The table below lists longitudinal speed of sound and formation energy for 8 crystals that contain oxygen. All values are calculated, using SevenNet-l3i5 in SevenNet 0.13.0.

```
crystal     structure  longitudinal speed of sound (km/s)  formation energy (eV/atom)
CaIrS2O          Cmcm                                4.34                       −1.00
SnO2            Fd-3m                                5.18                       −1.45
Mg2PbO4        spinel                                5.25                       −1.89
LiInSnO4       Pmc2_1                                5.44                       −1.72
NaBO2          P2_1/c                                5.55                       −2.25
Ba2SrZr3O9       Pmm2                                6.63                       −3.22
Y4Zr3HfO14       R-3m                                6.97                       −3.45
Mg3ZnO4         Pm-3m                                8.02                       −2.35
```

Of all these crystals, Mg3ZnO4 has the highest longitudinal speed of sound and CaIrS2O the lowest. The values are 8.02 km/s and 4.34 km/s. If you sort by formation energy, the longitudinal speed of sound mostly drops as you go. A higher formation energy tends to mean a lower longitudinal speed of sound. LiInSnO4 and Mg2PbO4 go against this. LiInSnO4 has the higher formation energy of the two (−1.72 eV/atom against −1.89 eV/atom), but its longitudinal speed of sound is higher: 5.44 km/s against 5.25 km/s.